# Calculated minimum direct gaps of crystals that contain sulfur

For 7 crystals that contain sulfur, minimum direct gaps were computed with GPAW 26.7.0 at the PBE+D3 level and are collected below. Geometry relaxation had been carried out with LDA before these calculations. Mean atomic mass is derived from composition, not from the calculations.

<table>
<tr><th>crystal</th><th>structure</th><th>minimum direct gap (eV)</th><th>mean atomic mass (u)</th></tr>
<tr><td>In2Au2Se3S</td><td>C2</td><td>0.8</td><td>111.57</td></tr>
<tr><td>Zn2Cd2SeS3</td><td>Pmm2</td><td>1.3</td><td>66.34</td></tr>
<tr><td>Be2Cd2SeS3</td><td>Pmm2</td><td>1.6</td><td>52.25</td></tr>
<tr><td>Mg2Cd2SeS3</td><td>Pmm2</td><td>1.8</td><td>56.07</td></tr>
<tr><td>Li2In2Se3S</td><td>C2</td><td>1.9</td><td>64.06</td></tr>
<tr><td>Zn3SeS2</td><td>Cc</td><td>2.1</td><td>56.54</td></tr>
<tr><td>Mg3SeS2</td><td>P-3m1</td><td>3.1</td><td>36.00</td></tr>
</table>

In general, mean atomic mass falls as minimum direct gap rises in this set. An exception is Li2In2Se3S, whose minimum direct gap of 1.9 eV exceeds that of Be2Cd2SeS3 (1.6 eV), yet whose mean atomic mass (64.06 u) is higher than that of Be2Cd2SeS3 (52.25 u). We find the smallest minimum direct gap for In2Au2Se3S, 0.8 eV, and the largest for Mg3SeS2, 3.1 eV.